## Computed ionisation energy, effective hole mass and electron affinity for single layers that contain tellurium

For 6 single layers that contain tellurium, the table reports the ionisation energy, effective hole mass and electron affinity as calculated with r2SCAN in VASP. The geometries rest on a prior relaxation with PBE, a different method from the one used for the values.

| crystal | ionisation energy (eV) | hole mass (mₑ) | electron affinity (eV) |
|---|---|---|---|
| GeTe | 4.27 | 0.11 | 3.4 |
| Ge2TeSe | 4.41 | 0.20 | 3.3 |
| MnBi2Te2Se2 | 5.54 | 0.32 | 4.5 |
| MnSb2Te2Se2 | 5.21 | 0.36 | 4.4 |
| La2MnTe2Se2 | 6.35 | 0.57 | 4.8 |
| Sb2Te3 | 5.07 | 0.74 | 4.2 |

The table shows a tendency for the electron affinity to be larger when the ionisation energy is higher. One exception involves Ge2TeSe and GeTe. The ionisation energy of Ge2TeSe (4.41 eV) exceeds that of GeTe (4.27 eV), while its electron affinity (3.3 eV) is smaller than that of GeTe (3.4 eV). The 3 crystals that contain manganese have a mean electron affinity of 4.6 eV, the others a mean of 3.6 eV. Of all entries, La2MnTe2Se2 has the largest electron affinity (4.8 eV) and Ge2TeSe the smallest electron affinity (3.3 eV).